# Films that contain bismuth and their calculated surface energy and mean nearest-neighbour distance

The entries in the table are the surface energy and mean nearest-neighbour distance of 11 films that contain bismuth, computed with PET-MAD-S 1.6 in UPET.

| crystal | crystal structure | film | surface energy (J/m²) | mean nearest-neighbour distance (Å) |
|---|---|---|---|---|
| NaBiS2(100) | Fdd2 | 9.9 Å | 0.61 | 2.6609 |
| LaBi3(111) | Cu3Au type | 8.7 Å | 0.37 | 3.3163 |
| SrAgBiSe3(010) | P2_1/m | 8.4 Å | 0.49 | 2.7285 |
| Bi2SeO2(100) | I4/mmm | 7.9 Å | 0.54 | 2.3000 |
| LaBi(001) | rock salt | 10.0 Å | 0.50 | 3.2663 |
| PtBiTe(001) | P2_13 | 13.5 Å | 0.44 | 2.7211 |
| Pt2Bi3Sb(0001) | R-3 | 11.9 Å | 0.96 | 2.7526 |
| YBiO3(11-20) | P3m1 | 7.5 Å | 0.64 | 2.1490 |
| Li9Bi2Sb(001) | Immm | 21.0 Å | 0.60 | 2.7955 |
| CdSnBiSb(11-20) | R3m | 7.0 Å | 0.43 | 2.8307 |
| KTl2Bi(110) | Heusler | 11.5 Å | 0.22 | 3.3768 |

- Of the crystals listed, Pt2Bi3Sb(0001) has the highest surface energy, 0.96 J/m², and KTl2Bi(110) the lowest, 0.22 J/m².
- The mean nearest-neighbour distance and the surface energy run roughly against each other: a larger mean nearest-neighbour distance usually comes with a lower surface energy.
- Pt2Bi3Sb(0001) and Bi2SeO2(100) show that the rule can fail. The mean nearest-neighbour distance is larger for Pt2Bi3Sb(0001) (2.7526 Å) than for Bi2SeO2(100) (2.3000 Å), whereas the surface energy is higher for Pt2Bi3Sb(0001) (0.96 J/m²) than for Bi2SeO2(100) (0.54 J/m²).
- If we separate the 3 crystals that contain antimony from the others, their mean surface energy is 0.66 J/m² against 0.48 J/m².